I ran PBE calculations in CP2K for 19 crystals of space group I4/mmm, and the table gives their density and density of states near the Fermi level. I did not calculate the mean atomic mass. It comes directly from the chemical formula. With PBE, volumes usually come out slightly larger than measured ones, which makes the densities slightly too low.

```
crystal,density (g/cm³),mean atomic mass (u),DOS within 0.2 eV of the Fermi level (states/eV per atom)
YSc4N5,4.6,33.88,0.021
LaCu2Si2,6.1,64.43,0.275
Li2PdI6,4.4,97.97,0.294
CaCu2Si2,4.5,44.67,0.306
ScAu2,13.1,146.30,0.361
Cu2Pt,13.4,107.39,0.378
HfTi2N3,8.4,52.71,0.378
NaLi2Ga2,2.7,35.26,0.414
Al3Os2,11.0,92.28,0.420
YAg2,7.8,101.55,0.427
LaCo2C2,7.6,56.16,0.499
Hf2Cu,12.3,140.18,0.499
LaRh2Ge2,8.5,98.00,0.563
Bi4P,9.9,173.38,0.593
CaNi2Ge2,5.9,60.54,0.639
HfCo2Pt2,14.4,137.30,0.768
YAgPt2O4,10.0,81.37,0.796
LaReBiSb,10.3,163.97,0.875
Ti2Zn,5.4,53.70,1.006
```

Where the density is higher, the mean atomic mass is mostly higher too. HfTi2N3 does not follow this: its density is higher than that of Li2PdI6 (8.4 g/cm³ against 4.4 g/cm³), yet its mean atomic mass is lower (52.71 u against 97.97 u). The volume per atom of Li2PdI6 is 37.09 Å³, while that of HfTi2N3 is 10.41 Å³. This difference is why Li2PdI6 is less dense despite its heavier atoms.